# Worked example: elastic constant C11, mean nearest-neighbour distance and bulk modulus of crystals that contain aluminium

The elastic constant C11, mean nearest-neighbour distance and bulk modulus of 7 crystals that contain aluminium were calculated with MACE-MPA-0 in MACE, and the results are collected in the following table.

<table>
<tr><th>crystal</th><th>structure</th><th>C11 (GPa)</th><th>mean nearest-neighbour distance (Å)</th><th>bulk modulus (GPa)</th></tr>
<tr><td>LuScAlInO6</td><td>R3</td><td>298.8</td><td>2.01</td><td>167.78</td></tr>
<tr><td>Sc2AlGa2N5</td><td>R-3m</td><td>410.7</td><td>2.14</td><td>214.82</td></tr>
<tr><td>Hf3Ta3Al2C4</td><td>P3m1</td><td>378.6</td><td>2.34</td><td>188.75</td></tr>
<tr><td>AlNiCu2</td><td>R3m</td><td>208.6</td><td>2.49</td><td>133.69</td></tr>
<tr><td>AlCuIr</td><td>P3m1</td><td>255.4</td><td>2.53</td><td>169.76</td></tr>
<tr><td>CaAlCdSi2</td><td>P3m1</td><td>85.6</td><td>2.69</td><td>48.65</td></tr>
<tr><td>Li2LaAl3</td><td>P6/mmm</td><td>101.8</td><td>2.80</td><td>54.42</td></tr>
</table>

The mean nearest-neighbour distance and the elastic constant C11 tend to move in opposite directions: where the mean nearest-neighbour distance is larger, the elastic constant C11 is usually lower. A case that runs against it is Sc2AlGa2N5, whose mean nearest-neighbour distance of 2.14 Å exceeds the 2.01 Å of LuScAlInO6, while its elastic constant C11 of 410.7 GPa is higher than the value for LuScAlInO6, 298.8 GPa. Of all the crystals in the table, Li2LaAl3 has the largest mean nearest-neighbour distance, 2.80 Å, and LuScAlInO6 the smallest, 2.01 Å.